Each row gives one of 21 point defects in crystals that contain oxygen, with the substitution energy and change in volume per atom calculated with PBEsol in the unnamed code.

```
crystal      crystal structure                                                               defect  substitution energy (eV)  change in volume (%)
NaInRe2O8                  I-4                                            N-doped, cell of 24 atoms                      3.31                 −13.3
Sr2SnO4                   Cmce                                           Ga-doped, cell of 28 atoms                      1.48                  −2.0
ScGa2InO6                   R3                                           Al-doped, cell of 40 atoms                      1.57                  −1.8
Y2BiO2                  I4/mmm  F-doped, −0.75% biaxial strain in the (001) plane, cell of 25 atoms                      0.07                  −1.6
LiNb3O8                   Cmcm                                           Pt-doped, cell of 48 atoms                      4.85                  −0.7
Sr3SiO                    Pnma                                           Ge-doped, cell of 40 atoms                     −0.49                   0.1
SrCu2O3                   Cmmm                                            F-doped, cell of 36 atoms                     −0.92                   0.6
V2O5                      Pmmn                                           As-doped, cell of 28 atoms                      2.82                   0.9
LiNbO3                     R3c                                           Pd-doped, cell of 70 atoms                      5.35                   1.1
YGaO3                     Pnma                                           Ge-doped, cell of 40 atoms                      2.54                   1.3
SrTa2O6                 P4/mmm                                           Hf-doped, cell of 36 atoms                      0.83                   1.3
Ge2SnO6                     C2                                           Bi-doped, cell of 36 atoms                      2.27                   1.5
K2Ag2SiGeO6                 C2                                           Hg-doped, cell of 36 atoms                      0.83                   1.8
LaCu7O12                  Im-3                                           Pt-doped, cell of 40 atoms                     −0.60                   1.8
Ba2IrO4                 I4/mmm                                           In-doped, cell of 35 atoms                     −2.81                   2.1
PbO2                      Pbcn                                            F-doped, cell of 24 atoms                     −2.01                   2.1
MnInO3                P6_3/mmc                                           Cd-doped, cell of 30 atoms                      1.30                   2.9
Si2GeO6                     C2                                           Sb-doped, cell of 36 atoms                      2.73                   3.3
PbTiO3                    P4mm                                           Se-doped, cell of 40 atoms                      7.71                   3.8
MgSiO3                    Pnma                                           As-doped, cell of 40 atoms                     10.70                   6.3
LiO                   P6_3/mmc                                            K-doped, cell of 32 atoms                      3.74                  11.1
```

In this table, the substitution energy and the change in volume per atom show no clear relation. Crystals that contain indium, 3 in number, average −4.1 % in change in volume per atom. The remaining ones average 1.9 %.

Each defect is neutral, and its energy is for atoms exchanged with the pure elements.